Table of surface energy and electron affinity for films with (100) faces that contain arsenic

Calculations with r2SCAN, carried out in the unnamed code, yielded the surface energy and electron affinity of the 14 films with (100) faces that contain arsenic shown in the table.

```
crystal          crystal structure    film  surface energy (J/m²)  electron affinity (eV)
Ba2CdAs2(100)               Cmc2_1   4.6 Å                   0.59                     1.3
Sr2ZnAsP(100)               Cmc2_1   6.3 Å                   0.97                     3.1
Al2CuAsSe2(100)              I-4m2   3.9 Å                   0.52                     3.7
Ag3AsS4(100)                Pmn2_1   3.9 Å                   0.43                     3.8
Ga2In3As5(100)                Imm2   8.4 Å                   0.59                     3.8
GaIn4As5(100)                 Imm2   8.6 Å                   0.58                     3.9
AlGa4As3P2(100)              I-4m2   7.9 Å                   0.80                     4.0
In2BAs3(100)                  Imm2   9.8 Å                   0.41                     4.1
CuAsS(100)                    Pnma  22.5 Å                   0.46                     4.3
In2CuAsSe2(100)              I-4m2   8.4 Å                   0.48                     4.4
KAg2AsO4(100)                I-42m  11.8 Å                   0.39                     4.5
Ga2AgAsSe2(100)              I-4m2   8.0 Å                   0.48                     4.5
Ga5Sb3As2(100)                Imm2   6.3 Å                   0.62                     4.6
Ga6Sb2AsP3(100)                 C2   6.1 Å                   0.67                     4.7
```

The largest electron affinity in the table is found for Ga6Sb2AsP3(100) (4.7 eV), the smallest for Ba2CdAs2(100) (1.3 eV). In the present data, the surface energy and the electron affinity are not related in any evident way. Ba2CdAs2(100) and GaIn4As5(100) have nearly the same surface energy (0.59 J/m² and 0.58 J/m²), but clearly different values of electron affinity (1.3 eV and 3.9 eV).